Below you'll find 8 crystals of three elements with their Fermi velocity and density of states near the Fermi level. These are calculated values. The method was RPBE, run in Elk. The crystal structures had been relaxed beforehand with LDA, a different method from the one used here. The mean atomic mass is simply taken from the composition.

| crystal | mean Fermi velocity (×10⁵ m/s) | mean atomic mass (u) | DOS within 0.2 eV of the Fermi level (states/eV per atom) |
|---|---|---|---|
| AuHgPd2 (Heusler) | 8.161 | 152.6 | 0.3 |
| AuPd2Bi (Heusler) | 8.331 | 154.7 | 0.3 |
| InAuPd2 (Heusler) | 9.310 | 131.2 | 0.4 |
| GaSbN2 (P-4m2) | 4.178 | 54.9 | 0.4 |
| MnFePd (P3m1) | 3.253 | 72.4 | 1.2 |
| MnFeNi (P3m1) | 2.886 | 56.5 | 1.2 |
| MnFePt (P3m1) | 3.219 | 102.0 | 1.3 |
| MnFeCo (P3m1) | 2.953 | 56.6 | 1.4 |

Crystals with a higher Fermi velocity mostly have a lower density of states near the Fermi level. It is a tendency, not a strict rule. Compare InAuPd2 with AuHgPd2. InAuPd2 has the higher Fermi velocity of the two, 9.310 ×10⁵ m/s against 8.161 ×10⁵ m/s. Its density of states near the Fermi level is still higher, 0.4 states/eV per atom against 0.3 states/eV per atom. The 4 crystals that contain manganese have a mean density of states near the Fermi level of 1.3 states/eV per atom. The others average 0.3 states/eV per atom.